Using VASP 6.6.1 and PBE, we calculated the maximum shift of a host atom and outward shift of the neighbours of 16 point defects in crystals that contain sodium, and the table that follows lists them for each crystal.

| crystal | crystal structure | defect | max. shift of a host atom (Å) | mean outward shift of neighbours (Å) |
|---|---|---|---|---|
| NaCd3 | Fm-3m | Na vacancy, cell of 31 atoms | 0.32 | -0.3 |
| Na2SO4 | Fddd | S vacancy, cell of 27 atoms | 0.20 | -0.2 |
| NaLiTa2O6 | R3 | Ta-on-Li antisite, cell of 40 atoms | 0.25 | -0.1 |
| KNaSb2O6 | R3 | Na-on-K antisite, cell of 40 atoms | 0.09 | -0.1 |
| KNa2AuO2 | Pnnm | O vacancy, cell of 23 atoms | 0.36 | 0.0 |
| NaAlSi | Cmme | Si vacancy, −1% biaxial strain in the (110) plane, cell of 23 atoms | 0.05 | 0.0 |
| NaPt3B | P6/mmm | B vacancy, cell of 29 atoms | 0.11 | 0.0 |
| NaMgAs | P4/nmm | Mg-on-Na antisite, −2.4% biaxial strain in the (001) plane, cell of 24 atoms | 0.14 | 0.0 |
| Na5AgTeO2 | P4/mmm | Te vacancy, cell of 35 atoms | 0.07 | 0.0 |
| Ba3Na2SrLi2H12 | P-4m2 | Li vacancy, cell of 39 atoms | 0.39 | 0.1 |
| NaLaBiI | P4/mmm | I vacancy, cell of 31 atoms | 0.11 | 0.1 |
| Na6CdCl8 | Fm-3m | Cd-on-Na antisite, cell of 30 atoms | 0.10 | 0.1 |
| NaLiO | P6_3/mmc | Li vacancy, cell of 23 atoms | 0.17 | 0.1 |
| Na3BN2 | P2_1/c | Na vacancy (4-fold site), cell of 23 atoms | 0.41 | 0.2 |
| NaH | I4/mmm | Na vacancy, +1% biaxial strain in the (001) plane, cell of 31 atoms | 0.18 | 0.2 |
| NaGdO2 | I4_1/amd | Gd vacancy, cell of 31 atoms | 0.36 | 0.2 |

A plot of the outward shift of the neighbours against the maximum shift of a host atom would show the points scattered without a clear trend. The maximum shift of a host atom is largest for the Na vacancy in Na3BN2, at 0.41 Å, and smallest for the Si vacancy in NaAlSi, at 0.05 Å.